Below are the surface energy, electron affinity, ionisation energy and band gap of 10 films that contain sulfur, all computed with LDA using VASP.

```
crystal         crystal structure    film  surface energy (J/m²)  electron affinity (eV)  ionisation energy (eV)  band gap (eV)
GeS2(10-11)                P3_221   8.0 Å                  0.564                   5.721                   6.406            0.7
AlInS3(10-10)            P6_3/mmc  10.2 Å                  0.489                   4.989                   5.936            0.9
Ag3AuS2(0001)                 R32   8.2 Å                  0.906                   5.207                   6.237            1.0
CdHgSeS(11-20)               P3m1   8.4 Å                  0.339                   4.688                   5.886            1.2
Pb2SeS(010)                  C2/m   4.2 Å                  0.345                   3.472                   4.997            1.5
BaS(110)                rock salt  13.3 Å                  0.793                   2.414                   4.028            1.6
La2S3(010)                   Pnma   6.1 Å                  1.000                   3.474                   5.188            1.7
Mg3ZnS4(110)               P4/mmm   5.1 Å                  0.479                   3.715                   5.676            2.0
Na2S(110)            antifluorite  11.3 Å                  0.489                   2.634                   4.802            2.2
MgZn2S3(010)                   Cm   5.7 Å                  0.710                   3.463                   5.979            2.5
```

Crystals with a larger electron affinity mostly have a smaller band gap. One exception is Mg3ZnS4(110) compared with Pb2SeS(010): a larger electron affinity (3.715 eV against 3.472 eV), but a larger band gap (2.0 eV against 1.5 eV). Likewise, MgZn2S3(010) has a larger electron affinity than BaS(110) (3.463 eV against 2.414 eV), yet its band gap is larger, at 2.5 eV against 1.6 eV. The band gap ranges from 0.7 eV for GeS2(10-11) to 2.5 eV for MgZn2S3(010). With 3.474 eV and 3.463 eV, La2S3(010) and MgZn2S3(010) are close in electron affinity, while their band gap is clearly apart (1.7 eV and 2.5 eV).